### Defect formation energy and outward shift of the neighbours of point defects in crystals that contain tellurium from calculation

For 14 point defects in crystals that contain tellurium, the defect formation energy and outward shift of the neighbours were calculated with PBEsol using the unnamed code and are given below.

```
crystal        crystal structure                                                                                    defect  defect formation energy (eV)  mean outward shift of neighbours (Å)
MgZnCdTe3                   P3m1                                         Zn-on-Mg antisite (site 2 of 2), cell of 48 atoms                         0.911                                 -0.12
MgZn5Te3S3                    Pm                                         Zn-on-Te antisite (site 1 of 3), cell of 24 atoms                         3.088                                 -0.09
ZnHg2Te3                      C2  Zn-on-Te antisite (4-fold site), −2% biaxial strain in the (100) plane, cell of 24 atoms                         1.352                                 -0.08
Ge2BiSbTe5                    Cm                                                Te vacancy (site 4 of 5), cell of 35 atoms                         1.499                                 -0.07
Zn5CdTe6                      Cm                                                Te vacancy (site 1 of 6), cell of 23 atoms                         3.044                                 -0.03
CdHg3Te4                    Pmm2                                         Cd-on-Hg antisite (site 1 of 4), cell of 32 atoms                        -0.463                                 -0.01
Mo4Te4SeS3                     –                                Mo vacancy (next to 3 S and 3 Te), sheet, cell of 35 atoms                         4.947                                  0.00
MgZn5Te3Se3                 P3m1                               Mg-on-Te antisite (next to 3 Mg and 1 Zn), cell of 36 atoms                         3.627                                  0.02
Mg2Cd2Te3Se                 Pmmm                                                       Cd-on-Mg antisite, cell of 32 atoms                         1.278                                  0.03
Mg3Cd3Te2S4                   Pm                                         Cd-on-Mg antisite (site 1 of 3), cell of 48 atoms                         1.336                                  0.06
HfPtTe2Se2                     –                                                       Pt vacancy, sheet, cell of 35 atoms                         2.014                                  0.08
Cd3Hg3Te3Se2S                 Cm                                                       Te-on-Se antisite, cell of 36 atoms                         0.152                                  0.12
ZnCd4Te4Se                 I-4m2                               Te-on-Cd antisite (next to 2 Se and 2 Te), cell of 30 atoms                         2.606                                  0.12
Cd7HgTe2Se6                 Amm2                                         Te-on-Cd antisite (site 4 of 4), cell of 32 atoms                         2.448                                  0.16
```

Among these crystals, the outward shift of the neighbours is largest for the Te-on-Cd antisite in Cd7HgTe2Se6, at 0.16 Å, and smallest for the Zn-on-Mg antisite in MgZnCdTe3, at -0.12 Å. No clear link between the defect formation energy and the outward shift of the neighbours is apparent in these data. The 7 crystals that contain selenium have a mean outward shift of the neighbours of 0.08 Å. For the others, the mean is -0.05 Å.

All defects are treated as neutral. Their energies are given for atoms exchanged with the pure elements.